The following values of gap between filled and empty levels and substitution energy were calculated for 13 sulfur-doped crystals with r2SCAN, using the unnamed code.

```
crystal   crystal structure                     defect  gap between filled and empty levels (eV)  substitution energy (eV)
KCdSb                P4/nmm  S-doped, cell of 24 atoms                                      0.00                    -0.444
CdTe               wurtzite  S-doped, cell of 36 atoms                                      1.15                    -0.304
In2SbAs               I-42d  S-doped, cell of 32 atoms                                      0.00                     0.071
Ge3As4                 P31c  S-doped, cell of 28 atoms                                      0.00                     0.080
ZnSnP2                I-42d  S-doped, cell of 32 atoms                                      0.00                     0.298
Al7As5P2                R3m  S-doped, cell of 42 atoms                                      0.00                     0.455
AlGa5As6                 R3  S-doped, cell of 24 atoms                                      0.00                     0.490
SrCa4O5                C2/m  S-doped, cell of 30 atoms                                      3.79                     3.008
SrSiO3                 C2/c  S-doped, cell of 30 atoms                                      4.73                     3.249
Li7TaO6                  R3  S-doped, cell of 56 atoms                                      4.17                     3.310
LaVO4                P2_1/c  S-doped, cell of 24 atoms                                      3.06                     3.374
CaMoO4               I4_1/a  S-doped, cell of 24 atoms                                      2.55                     3.663
BaTiO3                 Amm2  S-doped, cell of 40 atoms                                      2.41                     3.993
```

The substitution energy ranges from -0.444 eV for S-doped KCdSb to 3.993 eV for S-doped BaTiO3. Crystals with a larger gap between filled and empty levels tend to have a higher substitution energy.

The tendency does not hold for S-doped SrSiO3 and S-doped BaTiO3. The gap between filled and empty levels of S-doped SrSiO3 is larger, 4.73 eV against 2.41 eV, but its substitution energy, 3.249 eV, is lower than that of S-doped BaTiO3, 3.993 eV. The tendency also fails for S-doped CdTe relative to S-doped Al7As5P2. With a larger gap between filled and empty levels of 1.15 eV compared with 0.00 eV, S-doped CdTe nevertheless shows a lower substitution energy, -0.304 eV against 0.455 eV. Crystals that contain oxygen, 6 in number, average a substitution energy of 3.433 eV. The rest average 0.092 eV. Neutral defects are assumed throughout. The reference for exchanged atoms is the pure elements.